## The band gaps of crystals of three elements

The band gaps of 10 crystals of three elements are shown below. They were computed with VASP 6.6.1 at the G0W0@PBE level. The calculations used structures relaxed beforehand with PBEsol. The mean atomic mass comes from the formula alone, not from the calculations.

| crystal | structure | band gap (eV) | mean atomic mass (u) |
|---|---|---|---|
| Al3InSb4 | P-43m | 1.384 | 85.35 |
| BaMg2As2 | P-3m1 | 1.684 | 67.16 |
| CsSrCl3 | Cm | 7.611 | 65.38 |
| MgZnSe2 | R3m | 2.854 | 61.91 |
| ZrHf2O6 | P-3m1 | 5.121 | 60.47 |
| BaZrO3 | cubic perovskite | 4.681 | 55.31 |
| Mg2TeS | P3m1 | 2.869 | 52.07 |
| InBN2 | R3m | 1.649 | 38.41 |
| TiGeC2 | P3m1 | 1.899 | 36.13 |
| GaAl3N4 | Pm-3m | 3.343 | 25.84 |

Of the crystals in the table, CsSrCl3 has the largest band gap, at 7.611 eV. Al3InSb4 has the smallest, at 1.384 eV. These crystals show no clear trend in the mean atomic mass with the band gap.